## Crystals of space group Pmmm: formation energy and lattice parameter b

Below are 8 crystals of space group Pmmm. The columns give their formation energy and lattice parameter b. These values come from MACE-MPA-0+D3(BJ) calculations in MACE 0.3.16.

```
crystal	formation energy (eV/atom)	b (Å)
ZrHf2TiO8	-3.5353	6.765
ZrSiO4	-2.9243	6.489
HfSiO4	-3.0730	6.418
TiSiO4	-2.9775	6.273
BaZrHfPbO6	-3.1129	5.924
BaSrZrSnO6	-2.9622	5.868
SrCaTiSnO6	-2.8722	5.601
Sc2AlInN4	-1.2825	4.474
```

The formation energy mostly falls as the lattice parameter b grows. A few crystals may break this pattern. Compare ZrSiO4 with BaZrHfPbO6. The lattice parameter b is larger for ZrSiO4, at 6.489 Å against 5.924 Å. The formation energy of ZrSiO4, -2.9243 eV/atom, is nevertheless higher than that of BaZrHfPbO6, -3.1129 eV/atom. Of all crystals here, Sc2AlInN4 has the highest formation energy. Its value is -1.2825 eV/atom. The lowest formation energy is that of ZrHf2TiO8, at -3.5353 eV/atom.